Calculated density of states near the Fermi level and maximum atomic spin moment of films that contain aluminium

Collected here are the density of states near the Fermi level and maximum atomic spin moment of 10 films that contain aluminium. None of the values is taken from experiment, since each was obtained in a PBEsol calculation with VASP.

```
crystal	crystal structure	film	DOS within 0.2 eV of the Fermi level (states/eV per atom)	max. spin moment of an atom (μB)
MnAl(110)	P4/mmm	15.5 Å	0.66	2.8
Ti4AlCoN2(11-20)	P-6m2	5.9 Å	0.71	0.7
Al2CoAg(110)	P4/mmm	6.1 Å	0.72	0.4
Al2Fe3Ni5(101)	–	10 Å, Al at the surface	0.72	2.5
Al3Fe2(001)	I4/mmm	7.1 Å	0.80	0.0
Al2Co(11-20)	P-3m1	4.1 Å	0.89	1.4
TaMn2Al(110)	Heusler	8.4 Å	0.94	2.3
AlCoPt(100)	I4mm	4.1 Å	1.00	1.8
AlCo3(001)	–	8 Å, Al at the surface	1.18	1.5
AlNi3(311)	Cu3Au type	4.2 Å	1.18	0.3
```

No evident connection between the density of states near the Fermi level and the maximum atomic spin moment can be read from the table. Ti4AlCoN2(11-20) and Al2Fe3Ni5(101) have nearly the same density of states near the Fermi level, 0.71 states/eV per atom and 0.72 states/eV per atom, but clearly different values of maximum atomic spin moment, namely 0.7 μB and 2.5 μB.